Here we have 9 crystals of three elements, and for each one the table lists the formation energy and minimum direct gap, which we calculated with r2SCAN in the unnamed code.

| crystal | formation energy (eV/atom) | minimum direct gap (eV) |
|---|---|---|
| AlGa3Sb4 (P3m1) | -0.229 | 0.451 |
| ZnBeTe2 (I-42d) | -0.509 | 2.482 |
| Mg2AsN3 (Cmc2_1) | -0.657 | 3.435 |
| MgZn3Te4 (P3m1) | -0.672 | 1.841 |
| KAsO2 (R-3m) | -1.042 | 1.972 |
| Cs2PtCl6 (Fm-3m) | -1.527 | 2.293 |
| ScAlO3 (R32) | -3.493 | 5.089 |
| ZrHfO4 (P4/mmm) | -3.705 | 3.893 |
| Ba4ClF7 (Pm) | -3.941 | 6.728 |

The formation energy spans from -3.941 eV/atom for Ba4ClF7 up to -0.229 eV/atom for AlGa3Sb4. There's a tendency here in the other direction. Where the formation energy is higher, the minimum direct gap is usually smaller. Against the trend, ZnBeTe2 has a higher formation energy than MgZn3Te4, -0.509 eV/atom against -0.672 eV/atom, and a minimum direct gap that is larger, 2.482 eV against 1.841 eV. Another case of the same kind is Mg2AsN3 next to KAsO2. Here Mg2AsN3 sits at -0.657 eV/atom in formation energy and KAsO2 at -1.042 eV/atom, so Mg2AsN3 is the one whose formation energy is higher. Even so, Mg2AsN3 has a minimum direct gap of 3.435 eV, which is larger than the 1.972 eV of KAsO2. The 3 crystals that contain oxygen have a mean formation energy of -2.747 eV/atom, and the rest have one of -1.256 eV/atom.